Computed lattice parameter a and density for crystals of space group I-4m2 that contain carbon

Each row holds one of 6 crystals of space group I-4m2 that contain carbon, together with its lattice parameter a and density. The values come from MACE-MPA-0+D3(BJ) calculations run in MACE.

<table>
<tr><th>crystal</th><th>a (Å)</th><th>density (g/cm³)</th></tr>
<tr><td>Ge2CO2</td><td>3.1649</td><td>5.051</td></tr>
<tr><td>Si4SnC5</td><td>3.1501</td><td>4.270</td></tr>
<tr><td>Si6GeC7</td><td>3.1019</td><td>3.651</td></tr>
<tr><td>Sn2CO2</td><td>3.4831</td><td>6.299</td></tr>
<tr><td>Pb2CO2</td><td>3.7296</td><td>9.058</td></tr>
<tr><td>Si2SnC3</td><td>3.2085</td><td>4.869</td></tr>
</table>

Sorting by density brings out a trend: the lattice parameter a is mostly larger where the density is higher, even if not in every case. Against this tendency, Ge2CO2 has a higher density than Si2SnC3 (5.051 g/cm³ against 4.869 g/cm³) but a smaller lattice parameter a (3.1649 Å against 3.2085 Å).

A single element is replaced by the next heavier one from the same group in this series, and the lattice parameter a grows each time: Ge2CO2 3.1649 Å, Sn2CO2 3.4831 Å, Pb2CO2 3.7296 Å. At the top end of the lattice parameter a range stands Pb2CO2 with 3.7296 Å. The bottom end is Si6GeC7 with 3.1019 Å. The 3 crystals that contain oxygen have a mean lattice parameter a of 3.4592 Å. For the others, the mean is 3.1535 Å.